Comparing point defects in crystals that contain yttrium by defect formation energy, outward shift of the neighbours and maximum shift of a host atom

Here the calculated defect formation energy, outward shift of the neighbours and maximum shift of a host atom are shown for 12 point defects in crystals that contain yttrium. The values come from MACE-MPA-0 calculations carried out in MACE 0.3.16.

```
crystal   crystal structure                                              defect  defect formation energy (eV)  mean outward shift of neighbours (Å)  max. shift of a host atom (Å)
YSc4GaN6               P2/m    Y-on-Sc antisite (site 1 of 2), cell of 24 atoms                           0.7                                 0.071                          0.187
Th3Y             Cu3Au type                        Th vacancy, cell of 31 atoms                           1.9                                -0.003                          0.019
YAl2            cubic Laves                        Al vacancy, cell of 47 atoms                           0.9                                -0.040                          0.040
Y2HfTiO7                 Cm           O vacancy (site 2 of 5), cell of 32 atoms                           6.3                                 0.125                          0.259
Y2O3                   R-3c                         O vacancy, cell of 29 atoms                           0.5                                 0.149                          0.188
LaYAl2O6               Imm2                        Al vacancy, cell of 39 atoms                          11.2                                 0.148                          0.260
YClO                 P4/nmm                         O vacancy, cell of 23 atoms                           6.9                                 0.084                          0.086
YAlNi                 P-62m                 Ni-on-Al antisite, cell of 27 atoms                           0.9                                -0.005                          0.146
SrYPb6                Fm-3m                  Sr-on-Y antisite, cell of 32 atoms                          -0.4                                 0.048                          0.048
LuYO3                   R32           O vacancy (site 1 of 2), cell of 29 atoms                           6.5                                 0.132                          0.154
YAl2N3                P-3m1                  Y-on-Al antisite, cell of 24 atoms                           0.0                                 0.136                          0.159
YAl8Fe4              I4/mmm  Fe-on-Al antisite (14-fold site), cell of 26 atoms                           0.8                                -0.028                          0.050
```

As a general tendency, the outward shift of the neighbours and the maximum shift of a host atom rise together: crystals whose outward shift of the neighbours is larger usually have a larger maximum shift of a host atom. The Fe-on-Al antisite in YAl8Fe4 and the Th vacancy in Th3Y are one counterexample. The outward shift of the neighbours of the Th vacancy in Th3Y (-0.003 Å) is larger than that of the Fe-on-Al antisite in YAl8Fe4 (-0.028 Å), but the maximum shift of a host atom of the Th vacancy in Th3Y (0.019 Å) is smaller than that of the Fe-on-Al antisite in YAl8Fe4 (0.050 Å). A further exception concerns the Sr-on-Y antisite in SrYPb6 and the Ni-on-Al antisite in YAlNi. The Sr-on-Y antisite in SrYPb6 has the larger outward shift of the neighbours of the two (0.048 Å against -0.005 Å), yet its maximum shift of a host atom of 0.048 Å is smaller than the 0.146 Å of the Ni-on-Al antisite in YAlNi. Taken together, the 5 crystals in the table that contain oxygen have a mean outward shift of the neighbours of 0.128 Å. For the other crystals, the mean is 0.026 Å.

The defects are neutral, and their energies are for atoms exchanged with the pure elements.